Results for crystals that contain germanium: density and mean nearest-neighbour distance

The table below lists the density and mean nearest-neighbour distance of 7 crystals that contain germanium, calculated with Tersoff in LAMMPS. Mean atomic masses are included for reference. They follow from the formula and are not outputs of the calculations.

| crystal | structure | mean atomic mass (u) | density (g/cm³) | mean nearest-neighbour distance (Å) |
|---|---|---|---|---|
| Si13Ge3 | Pm | 36.44 | 2.95 | 2.3593 |
| Si3Ge | Pmc2_1 | 39.22 | 3.16 | 2.3647 |
| SiGe | Iba2 | 50.36 | 4.27 | 2.3567 |
| Si3Ge5 | P3m1 | 55.93 | 4.30 | 2.4012 |
| SiGe2 | C2/m | 57.78 | 4.42 | 2.3871 |
| SiGe4 | C2/m | 63.72 | 4.79 | 2.4110 |
| SiGe15 | P3m1 | 69.85 | 5.17 | 2.4387 |

There is a general tendency for the mean atomic mass to be higher in crystals with a larger mean nearest-neighbour distance. Not every pair follows the trend, however. Si13Ge3 has a larger mean nearest-neighbour distance than SiGe, with 2.3593 Å compared with 2.3567 Å, but its mean atomic mass of 36.44 u is lower than the 50.36 u of SiGe. Although the mean nearest-neighbour distance is almost identical for Si13Ge3 (2.3593 Å) and SiGe (2.3567 Å), the mean atomic mass is 36.44 u for the former and 50.36 u for the latter. Of the crystals in the table, SiGe15 has the largest mean nearest-neighbour distance at 2.4387 Å, and SiGe the smallest at 2.3567 Å.